# Mean nearest-neighbour distance and density of crystals that contain cobalt

The values of mean nearest-neighbour distance and density shown here for 12 crystals that contain cobalt were obtained from calculations with PET-OMat-S, run in UPET 0.3.1. The mean atomic mass in the table comes from the formula of each crystal rather than from the calculations.

```json
[
  {"crystal": "CoAuSn2 (P3m1)", "mean nearest-neighbour distance (Å)": 2.6176, "density (g/cm³)": 10.2, "mean atomic mass (u)": 123.33},
  {"crystal": "InCo2 (P6_3/mmc)", "mean nearest-neighbour distance (Å)": 2.5368, "density (g/cm³)": 9.1, "mean atomic mass (u)": 77.56},
  {"crystal": "Co4Ni (Immm)", "mean nearest-neighbour distance (Å)": 2.4665, "density (g/cm³)": 9.0, "mean atomic mass (u)": 58.89},
  {"crystal": "Co2NiCu (P-6m2)", "mean nearest-neighbour distance (Å)": 2.4746, "density (g/cm³)": 9.0, "mean atomic mass (u)": 60.03},
  {"crystal": "Al3In3Co2Au2 (Pm)", "mean nearest-neighbour distance (Å)": 2.5586, "density (g/cm³)": 8.6, "mean atomic mass (u)": 93.72},
  {"crystal": "DyCo2Si2 (I4/mmm)", "mean nearest-neighbour distance (Å)": 2.4196, "density (g/cm³)": 7.6, "mean atomic mass (u)": 67.31},
  {"crystal": "FeCoB2 (Pbcm)", "mean nearest-neighbour distance (Å)": 1.9748, "density (g/cm³)": 7.2, "mean atomic mass (u)": 34.10},
  {"crystal": "La2ZrCoO6 (P4/mmm)", "mean nearest-neighbour distance (Å)": 2.1436, "density (g/cm³)": 6.5, "mean atomic mass (u)": 52.40},
  {"crystal": "CoAsP (P2_1)", "mean nearest-neighbour distance (Å)": 2.2707, "density (g/cm³)": 6.3, "mean atomic mass (u)": 54.94},
  {"crystal": "Co2PdRuSi8 (Pmmm)", "mean nearest-neighbour distance (Å)": 2.3444, "density (g/cm³)": 5.4, "mean atomic mass (u)": 45.84},
  {"crystal": "CoP2 (P2_1/c)", "mean nearest-neighbour distance (Å)": 2.2121, "density (g/cm³)": 5.1, "mean atomic mass (u)": 40.29},
  {"crystal": "CaMgCo4S8 (F-43m)", "mean nearest-neighbour distance (Å)": 2.3198, "density (g/cm³)": 3.7, "mean atomic mass (u)": 39.76}
]
```

Of all the entries, CoAuSn2 reaches the highest density and CaMgCo4S8 the lowest, with 10.2 g/cm³ and 3.7 g/cm³ respectively. In most pairs of crystals, the one with the higher mean atomic mass also has the higher density. The comparison of Co2PdRuSi8 with FeCoB2 runs against the tendency: the mean atomic mass of Co2PdRuSi8 is higher (45.84 u against 34.10 u), whereas its density is lower (5.4 g/cm³ against 7.2 g/cm³). The lower density of Co2PdRuSi8 compared with FeCoB2 comes entirely from the space its atoms occupy. Its volume per atom is 14.207 Å³, while that of FeCoB2 is 7.879 Å³, and this difference is large enough to offset the heavier atoms of Co2PdRuSi8. The comparison of DyCo2Si2 with Co4Ni also runs against the tendency. The mean atomic mass of DyCo2Si2 is higher (67.31 u versus 58.89 u), but its density is lower (7.6 g/cm³ versus 9.0 g/cm³). It may seem surprising that DyCo2Si2 is less dense than Co4Ni while having heavier atoms. The explanation is the volume per atom: 14.628 Å³ for DyCo2Si2 against 10.837 Å³ for Co4Ni, which more than makes up for the extra mass.